Entries: 11 mercury-doped crystals. Columns: density of states near the Fermi level, substitution energy and distance to the site's neighbours, as calculated with HSE06 in the unnamed code.

```
crystal      crystal structure                      defect  DOS within 0.4 eV of the Fermi level (states/eV per atom)  substitution energy (eV)  mean distance to neighbours (Å)
In2Au             antifluorite  Hg-doped, cell of 24 atoms                                                       0.29                     0.422                             2.90
TaAl3                   I4/mmm  Hg-doped, cell of 36 atoms                                                       0.16                     1.482                             2.86
NbAl3                   I4/mmm  Hg-doped, cell of 36 atoms                                                       0.18                     1.349                             2.86
TiAl2                 I4_1/amd  Hg-doped, cell of 24 atoms                                                       0.32                     0.884                             2.85
Al5Mo                     R-3c  Hg-doped, cell of 48 atoms                                                       0.18                     1.126                             2.85
SrGa2Au2                  Cmme  Hg-doped, cell of 30 atoms                                                       0.37                     0.481                             2.84
In2Pt             antifluorite  Hg-doped, cell of 24 atoms                                                       0.35                     0.734                             2.82
AlCu                      C2/m  Hg-doped, cell of 30 atoms                                                       0.16                     0.659                             2.81
Al3Ni2                   P-3m1  Hg-doped, cell of 30 atoms                                                       0.24                     1.688                             2.74
La2MgZn3Al4              P-4m2  Hg-doped, cell of 30 atoms                                                       0.29                     0.213                             2.69
Al2GaCo3                P4/mmm  Hg-doped, cell of 24 atoms                                                       0.18                     2.394                             2.57
```

The distance to the site's neighbours spans 2.57 Å (Hg-doped Al2GaCo3) to 2.90 Å (Hg-doped In2Au). No clear link between the substitution energy and the distance to the site's neighbours is visible here. For each defect: neutral charge, atoms added or removed via the pure elements.